# Calculated maximum atomic spin moment and maximum gap near the Fermi level of point defects in crystals that contain oxygen

The table gives the maximum atomic spin moment and maximum gap near the Fermi level of 17 point defects in crystals that contain oxygen, all of which I computed at the LAK level using VASP. All structures were relaxed with PBEsol prior to the calculations reported here.

| crystal | crystal structure | defect | max. spin moment of an atom (μB) | max. gap near the Fermi level (eV) |
|---|---|---|---|---|
| In2Ge2O7 | Fd-3m | Mg-doped, cell of 44 atoms | 0.08 | 2.43 |
| Mg3Zn3Se5O | R3 | In-doped, cell of 24 atoms | 0.24 | 0.84 |
| NaScO2 | R-3m | Sc vacancy, cell of 27 atoms | 0.37 | 4.78 |
| WO3 | ReO3 type | H interstitial, cell of 33 atoms | 0.39 | 0.82 |
| Al2GaInO6 | R3 | Al vacancy (site 1 of 2), cell of 39 atoms | 0.43 | 3.61 |
| HfTi3O8 | Amm2 | 12.5% F | 0.45 | 3.09 |
| GaInCdO4 | R3m | In vacancy, cell of 27 atoms | 0.47 | 1.33 |
| Ba2TaAlO6 | Fm-3m | Ta vacancy, cell of 39 atoms | 0.47 | 4.12 |
| GeSnO4 | Cmmm | Ge vacancy, cell of 23 atoms | 0.53 | 2.27 |
| ScAl3O6 | R3 | Zr-doped, cell of 40 atoms | 0.54 | 5.79 |
| HfSiGe2O8 | Cmmm | 12.5% N | 0.60 | 2.00 |
| ZrHf3O8 | Amm2 | Nb-doped, cell of 24 atoms | 0.78 | 3.30 |
| NaRhO2 | R-3m | 25% Mg, −3% biaxial strain in the (0001) plane | 0.84 | 1.24 |
| NiO | R-3m | Au-doped, cell of 28 atoms | 1.59 | 1.29 |
| MgCr2O4 | I4_1/amd | Zn-doped, cell of 28 atoms | 2.83 | 2.75 |
| CuCrO2 | C2/m | O interstitial, cell of 33 atoms | 2.83 | 0.78 |
| MnO | R-3m | O vacancy, cell of 27 atoms | 4.46 | 1.52 |

In these data, knowing the maximum atomic spin moment of a crystal says little about its maximum gap near the Fermi level.